The table below gives the mean nearest-neighbour distance and surface energy of 6 films with (11-20) faces. All values were obtained from LDA calculations carried out in Quantum ESPRESSO 7.5.

```json
[
  {"crystal": "SbAs(11-20)", "crystal structure": "R3m", "film": "8.1 Å", "mean nearest-neighbour distance (Å)": 2.666, "surface energy (J/m²)": 0.55},
  {"crystal": "GaInAsN(11-20)", "crystal structure": "P3m1", "film": "5.3 Å", "mean nearest-neighbour distance (Å)": 2.129, "surface energy (J/m²)": 0.29},
  {"crystal": "InBP2(11-20)", "crystal structure": "R3m", "film": "5.4 Å", "mean nearest-neighbour distance (Å)": 2.058, "surface energy (J/m²)": 0.31},
  {"crystal": "ScGaN2(11-20)", "crystal structure": "R-3m", "film": "9.3 Å", "mean nearest-neighbour distance (Å)": 2.019, "surface energy (J/m²)": 2.47},
  {"crystal": "AlGaO3(11-20)", "crystal structure": "R3c", "film": "7.3 Å", "mean nearest-neighbour distance (Å)": 1.834, "surface energy (J/m²)": 2.03},
  {"crystal": "SiC(11-20)", "crystal structure": "R-3m", "film": "7.7 Å", "mean nearest-neighbour distance (Å)": 1.669, "surface energy (J/m²)": 2.79}
]
```

Of the crystals considered, SiC(11-20) has the highest surface energy, at 2.79 J/m², whereas GaInAsN(11-20), at 0.29 J/m², has the lowest. In general, the mean nearest-neighbour distance tends to be smaller where the surface energy is higher. The comparison of SbAs(11-20) with GaInAsN(11-20) runs counter to this trend. Although SbAs(11-20) has the higher surface energy of the two (0.55 J/m² against 0.29 J/m²), its mean nearest-neighbour distance is larger (2.666 Å against 2.129 Å).